The table below covers 12 crystals that contain sodium. Its columns give the Debye temperature and mean nearest-neighbour distance. None of these values was measured. They come from PBE calculations in Quantum ESPRESSO.

```
crystal	structure	elastic Debye temperature (K)	mean nearest-neighbour distance (Å)
K3NaTe2	P-4m2	147.4	3.451
NaI	rock salt	154.9	3.267
NaLi3I4	Pm-3m	179.7	3.088
NaLi2C3N3O3	Cm	268.8	1.458
Na4HCl3	Pm-3m	326.5	2.797
NaLaO2	I4_1/amd	359.4	2.441
NaLuO2	I4_1/amd	434.3	2.224
NaNbO3	R3c	452.3	2.001
Na2O	antifluorite	483.3	2.428
NaLiMgC2O6	R3	519.9	1.517
NaLiSi2Ge2N6	Cm	722.6	1.831
NaLi3H4	Pm-3m	854.2	2.142
```

Of all crystals here, K3NaTe2 has the largest mean nearest-neighbour distance: 3.451 Å. NaLi2C3N3O3 has the smallest mean nearest-neighbour distance: 1.458 Å. In most cases a higher Debye temperature goes with a smaller mean nearest-neighbour distance. Take Na2O and NaLi2C3N3O3. The Debye temperature of Na2O is higher, 483.3 K against 268.8 K. But its mean nearest-neighbour distance is larger, 2.428 Å against 1.458 Å.